Calculated volume per atom and net spin moment per atom outside the frozen 4f shells for crystals that contain dysprosium

Below are 9 crystals that contain dysprosium. For each one, the table gives volume per atom and net spin moment per atom outside the frozen 4f shells. The values come from PBE+U calculations in VASP.

```
crystal        structure  volume per atom (Å³)  net moment per atom, without frozen 4f (μB)
Dy2Mn2O7           Fd-3m                 11.45                                         0.55
DyCrAgO4          P4/nmm                 12.51                                         0.29
Gd2DyCo7C2      P6_3/mmc                 12.98                                         1.07
Ba2DyCoO5           P2_1                 16.92                                         0.00
Gd2DyGa9Au2         C2/m                 19.58                                         0.00
Gd4Dy6Si17          Imm2                 19.98                                         0.00
Eu2DyFe6Sn5         Immm                 20.36                                         0.11
EuDyCoGe2           C2/m                 21.57                                         1.42
Eu3Dy10Mg7Fe4        R3m                 26.63                                         0.78
```

Sorting by net spin moment per atom outside the frozen 4f shells gives no clear order in volume per atom. The two look unrelated in this set. 3 crystals here contain europium. Their mean volume per atom is 22.85 Å³. For the others, it is 15.57 Å³. The volume per atom ranges from 11.45 Å³ for Dy2Mn2O7 to 26.63 Å³ for Eu3Dy10Mg7Fe4. Not all of these crystals need to exist in practice. Calculations like these do not settle that, and some are only on paper.